# Table of mean nearest-neighbour distance and density for crystals of space group I4/mmm

For 13 crystals of space group I4/mmm, the table reports the mean nearest-neighbour distance and density as calculated with PET-MAD-S 1.6 in UPET 0.3.1.

| crystal | mean nearest-neighbour distance (Å) | density (g/cm³) |
|---|---|---|
| LaScGe | 3.0176 | 5.51 |
| Sn4PbS5 | 2.8607 | 5.55 |
| ZrZn3 | 2.7619 | 7.29 |
| Ba2ZnN2 | 2.1294 | 5.46 |
| Ag3Au | 2.9172 | 12.30 |
| Cd2SnF6 | 2.3645 | 6.03 |
| CaNi2P2 | 2.4098 | 5.18 |
| Al3Mo | 2.6628 | 4.97 |
| GaIn2N3 | 2.1639 | 8.12 |
| LaNi2Ge2 | 2.5317 | 7.79 |
| YRh2Ge2 | 2.5847 | 8.42 |
| ThGeS | 2.8890 | 8.31 |
| Ge5Te3S2 | 2.7529 | 5.54 |

The table reveals no clear link between the mean nearest-neighbour distance and the density.